### Point defects in crystals that contain thorium: defect formation energy and outward shift of the neighbours

The table lists defect formation energy and outward shift of the neighbours for 14 point defects in crystals that contain thorium, calculated with PET-MAD-S 1.6 in UPET.

| crystal | crystal structure | defect | defect formation energy (eV) | mean outward shift of neighbours (Å) |
|---|---|---|---|---|
| ThGaIr | P-62m | Th vacancy, cell of 26 atoms | 4.4 | 0.014 |
| Th2Ga | I4/mcm | Th vacancy, cell of 23 atoms | 2.5 | −0.013 |
| ThB6 | Pm-3m | B vacancy, cell of 27 atoms | 2.0 | −0.039 |
| ThPt2 | cubic Laves | Th vacancy, cell of 23 atoms | −3.4 | −0.114 |
| ThSi2 | I4_1/amd | Si vacancy, cell of 29 atoms | −0.7 | −0.146 |
| ThAl8Pd4 | I4/mmm | Th-on-Pd antisite, cell of 26 atoms | 4.2 | 0.235 |
| ThGa | Pnma | Th vacancy (site 2 of 2), cell of 31 atoms | 1.7 | −0.002 |
| ThSiS | I4/mmm | Th vacancy, cell of 29 atoms | 4.7 | 0.036 |
| ThOsSi3 | I4mm | Th-on-Os antisite, cell of 25 atoms | 4.6 | 0.252 |
| ThTiB4 | Cmmm | Ti vacancy, cell of 23 atoms | 3.4 | 0.037 |
| ThAgPO | P4/nmm | Th vacancy, cell of 31 atoms | 7.5 | 0.237 |
| ThSb2 | Cmme | Sb vacancy (5-fold site), +1.5% biaxial strain in the (110) plane, cell of 23 atoms | 2.5 | 0.068 |
| ThAu | Cmcm | Au vacancy, +1.5% biaxial strain in the (001) plane, cell of 23 atoms | 2.3 | −0.067 |
| ThGaSi | I-4m2 | Th vacancy (next to 4 Ga and 8 Si), cell of 29 atoms | 3.3 | −0.056 |

The outward shift of the neighbours ranges from −0.146 Å for the Si vacancy in ThSi2 up to 0.252 Å for the Th-on-Os antisite in ThOsSi3. Crystals with a higher defect formation energy mostly have a larger outward shift of the neighbours as well. The Th vacancy in ThGaIr and the Sb vacancy in ThSb2 go against this. The defect formation energy is 4.4 eV for the Th vacancy in ThGaIr and 2.5 eV for the Sb vacancy in ThSb2, while the outward shift of the neighbours is 0.014 Å for the Th vacancy in ThGaIr and 0.068 Å for the Sb vacancy in ThSb2, so the Th vacancy in ThGaIr has the smaller outward shift of the neighbours despite its higher defect formation energy. The Th vacancy in ThSiS and the Th-on-Pd antisite in ThAl8Pd4 also go against the tendency. The defect formation energy of the Th vacancy in ThSiS is higher, at 4.7 eV compared with 4.2 eV for the Th-on-Pd antisite in ThAl8Pd4, but its outward shift of the neighbours is smaller, with 0.036 Å against 0.235 Å. The defect energies are for neutral defects, with atoms exchanged with the pure elements.